**Crystals that contain nitrogen: density of states near the Fermi level and Fermi velocity**

For 11 crystals that contain nitrogen, density of states near the Fermi level and Fermi velocity were computed with LDA (VWN), using FLEUR MaX-R8.1, and are collected below. Before these calculations, all crystal structures had been relaxed with PBE. Unlike the other columns, the mean atomic mass was not obtained from the calculations. It follows from the formula.

| crystal | structure | DOS within 0.2 eV of the Fermi level (states/eV per atom) | mean Fermi velocity (×10⁵ m/s) | mean atomic mass (u) |
|---|---|---|---|---|
| NbWCN | R3m | 0.37 | 6.0 | 76 |
| CrMoN2 | P4/mmm | 0.78 | 3.6 | 44 |
| ZrAlN2 | P-3m1 | 0.25 | 6.9 | 37 |
| AlAuN2 | R3m | 0.61 | 2.8 | 63 |
| TaWSiN | Pmm2 | 0.39 | 4.4 | 102 |
| WMoSiN | Pmm2 | 0.42 | 3.7 | 80 |
| ZrMoN2 | R-3m | 0.55 | 4.8 | 54 |
| ZrRuN2 | P-3m1 | 0.73 | 2.2 | 55 |
| WMoN2 | P3m1 | 0.68 | 3.5 | 77 |
| TaNbN | P3m1 | 0.41 | 6.1 | 96 |
| AlWN2 | P3m1 | 0.68 | 2.4 | 60 |

ZrAlN2 has the highest Fermi velocity of the set, 6.9 ×10⁵ m/s, while the lowest Fermi velocity is that of ZrRuN2, 2.2 ×10⁵ m/s. Sorting by Fermi velocity roughly reverses the order by density of states near the Fermi level, with a higher Fermi velocity usually meaning a lower density of states near the Fermi level. Not every pair follows the tendency. The Fermi velocity of CrMoN2 is higher than that of AlWN2 (3.6 ×10⁵ m/s versus 2.4 ×10⁵ m/s), while its density of states near the Fermi level of 0.78 states/eV per atom is higher than the 0.68 states/eV per atom of AlWN2.